Calculated lattice parameter a and band gap for crystals of space group P3m1 that contain oxygen

Values of lattice parameter a and band gap for 7 crystals of space group P3m1 that contain oxygen follow. They were calculated with PBE+D3(BJ) in the unnamed code.

| crystal | a (Å) | band gap (eV) |
|---|---|---|
| NaTiWO4 | 2.883 | 0.00 |
| Ta2SeO3 | 3.064 | 0.00 |
| TaBiSe2O2 | 3.285 | 0.00 |
| Zn3In2O6 | 3.427 | 0.59 |
| LiAsO2 | 3.623 | 1.82 |
| LiSbO2 | 3.842 | 1.37 |
| CeSO | 3.874 | 0.36 |

Lattice parameter a and band gap tend to rise together. CeSO is an exception: its lattice parameter a is larger than that of LiAsO2 (3.874 Å against 3.623 Å), yet its band gap is smaller (0.36 eV against 1.82 eV).